We worked through 12 crystals that contain zinc in SIESTA 5.4.2, computing the effective electron mass, effective hole mass and band gap of each with PBEsol, and the results went into the table below. We did not relax the structures in these runs. That had been done beforehand with r2SCAN. Band gaps from PBEsol tend to be smaller than the measured ones. The calculations said nothing about whether all of these crystals can be made. A few of them exist only on paper.

| crystal | structure | electron mass (mₑ) | hole mass (mₑ) | band gap (eV) |
|---|---|---|---|---|
| Zn3Cd3Te4SeS | Pm | 0.068 | 0.153 | 0.333 |
| Zn3Cd3Te4SeS | P1 | 0.070 | 0.162 | 0.362 |
| Zn4PbTe4Se | R3m | 0.720 | 0.325 | 0.407 |
| Zn2Ge2SbAsP2 | P1 | 0.050 | 0.103 | 0.500 |
| ZnGa2In2CdO8 | Pm | 0.165 | 1.153 | 0.896 |
| MgZn4O5 | I-4m2 | 0.189 | 0.625 | 1.181 |
| Mg3Zn2Cd4Se9 | Cm | 0.106 | 0.272 | 1.199 |
| Mg4ZnCd2O7 | Cm | 0.240 | 1.281 | 1.205 |
| Mg3Zn5CdSe9 | P31m | 0.116 | 0.298 | 1.492 |
| Zn7Se3S4 | R3m | 0.138 | 0.375 | 1.604 |
| ZnSiO3 | Imm2 | 0.327 | 0.965 | 2.651 |
| Mg6ZnO7 | R-3m | 0.408 | 1.583 | 3.564 |

Looking down the effective electron mass column, Zn4PbTe4Se came out on top with 0.720 mₑ, while Zn2Ge2SbAsP2 was at the other end with 0.050 mₑ. On the whole, effective hole mass and effective electron mass moved together here. Where the effective hole mass was larger, the effective electron mass was mostly larger. ZnGa2In2CdO8 and Zn4PbTe4Se were among the cases that broke the trend. With 1.153 mₑ, ZnGa2In2CdO8 had an effective hole mass that was larger than the 0.325 mₑ of Zn4PbTe4Se, and still its effective electron mass of 0.165 mₑ was smaller than the 0.720 mₑ of Zn4PbTe4Se.